Minimum optical phonon frequency, maximum zone-centre phonon frequency without LO shift and mean nearest-neighbour distance across crystals that contain iodine

Below you'll find minimum optical phonon frequency, maximum zone-centre phonon frequency without LO shift and mean nearest-neighbour distance for 7 crystals that contain iodine. These are calculated values (PET-MAD-S 1.6, run in UPET). The mean atomic mass column comes straight from the formula, not from the calculations.

\begin{tabular}{lrrrrr}
\hline
crystal & structure & min. optical phonon at Γ (cm⁻¹) & mean atomic mass (u) & max. phonon at Γ, no LO shift (cm⁻¹) & mean nearest-neighbour distance (Å) \\
\hline
Sr2TlAsI2 & P-6m2 & 34 & 118.06 & 167.2 & 3.32 \\
KPbIBrCl & Pmmm & -66 & 97.71 & 145.4 & 3.16 \\
Cs2LiInI6 & P4/mmm & -45 & 114.90 & 188.6 & 3.13 \\
CsRbSnI5Br & Imm2 & -28 & 116.83 & 185.3 & 3.09 \\
CsInI4 & Cmmm & 11 & 125.89 & 170.8 & 3.05 \\
Ge4P2IBr & Cm & -108 & 69.91 & 282.1 & 2.64 \\
Cs2PtI3F3 & Fmm2 & -30 & 99.84 & 535.6 & 2.50 \\
\hline
\end{tabular}

Sr2TlAsI2 has the highest minimum optical phonon frequency in the table (34 cm⁻¹), and Ge4P2IBr has the lowest minimum optical phonon frequency (-108 cm⁻¹). As a rule, a higher mean atomic mass goes along with a higher minimum optical phonon frequency in this table, though it doesn't hold for every pair. Cs2LiInI6 and Cs2PtI3F3 go against it. The mean atomic mass of Cs2LiInI6 is higher than that of Cs2PtI3F3 (114.90 u and 99.84 u), but the minimum optical phonon frequency of Cs2LiInI6 is lower: -45 cm⁻¹ compared with -30 cm⁻¹. One thing to keep in mind with these phonon frequencies: the negative ones stand for imaginary frequencies, which point to the structure being unstable in this form.